**Table of maximum gap near the Fermi level and maximum atomic spin moment for point defects in crystals that contain oxygen**

Calculations with BEEF-vdW in VASP 6.6.1 were carried out for 10 point defects in crystals that contain oxygen, and the resulting maximum gap near the Fermi level and maximum atomic spin moment are tabulated below. Relaxation of the crystal structures had been carried out with r2SCAN in advance.

\begin{tabular}{lrrrr}
\hline
crystal & crystal structure & defect & max. gap near the Fermi level (eV) & max. spin moment of an atom (μB) \\
\hline
InGaZnO4 & R3m & Sr-doped, cell of 28 atoms & 1.574 & 0.075 \\
BaCu2O2 & I4\_1/amd & P-doped, cell of 30 atoms & 1.114 & 0.200 \\
MoO3 & P2\_1/c & Lu-doped, cell of 32 atoms & 1.022 & 0.693 \\
MgSiO3 & Cmcm & B-doped, cell of 60 atoms & 4.661 & 0.423 \\
ZnAlNO & Pmc2\_1 & As-doped, cell of 32 atoms & 0.718 & 0.280 \\
Cd2SnO4 & Pbam & Al-doped, cell of 28 atoms & 0.841 & 0.153 \\
Ba2ZrO4 & I4/mmm & Cs-doped, cell of 35 atoms & 3.228 & 0.140 \\
Ba2CuO2F & R-3m & Mg-doped, cell of 42 atoms & 1.479 & 0.046 \\
AlCuO2 & P6\_3/mmc & Zn-doped, cell of 32 atoms & 1.211 & 0.184 \\
BaZrO3 & cubic perovskite & P-doped, cell of 40 atoms & 1.387 & 0.320 \\
\hline
\end{tabular}

Sorting by the maximum atomic spin moment does not bring the maximum gap near the Fermi level into any recognisable order. A maximum gap near the Fermi level of 4.661 eV is calculated for B-doped MgSiO3, the largest value in the table. The smallest, 0.718 eV, belongs to As-doped ZnAlNO.